### Effective hole mass and lattice parameter c of crystals of space group R-3

Below are effective hole mass and lattice parameter c of 13 crystals of space group R-3, calculated with LDA using SIESTA 5.4.2.

| crystal | hole mass (mₑ) | c (Å) |
|---|---|---|
| Li2TaNbO6 | 1.58 | 13.5860 |
| TiZnI6 | 0.32 | 18.6335 |
| TiZnBr6 | 0.54 | 17.1156 |
| MgGeO3 | 1.98 | 13.6298 |
| Li8HfO6 | 1.19 | 15.1883 |
| TiZnCl6 | 0.87 | 16.1265 |
| YAlO3 | 1.61 | 14.1494 |
| HfSnO3 | 0.57 | 19.2100 |
| Li8PtO6 | 2.34 | 14.7529 |
| ZrHf2S6 | 0.54 | 16.8930 |
| Li8TiO6 | 1.17 | 14.7682 |
| AlGaS3 | 0.59 | 16.3487 |
| CdSnO3 | 2.45 | 14.6491 |

The largest effective hole mass belongs to CdSnO3 (2.45 mₑ) and the smallest to TiZnI6 (0.32 mₑ). A larger effective hole mass usually goes with a smaller lattice parameter c. An exception: Li8PtO6 has a larger effective hole mass than Li2TaNbO6 (2.34 mₑ, 1.58 mₑ), and still its lattice parameter c is larger (14.7529 Å, 13.5860 Å).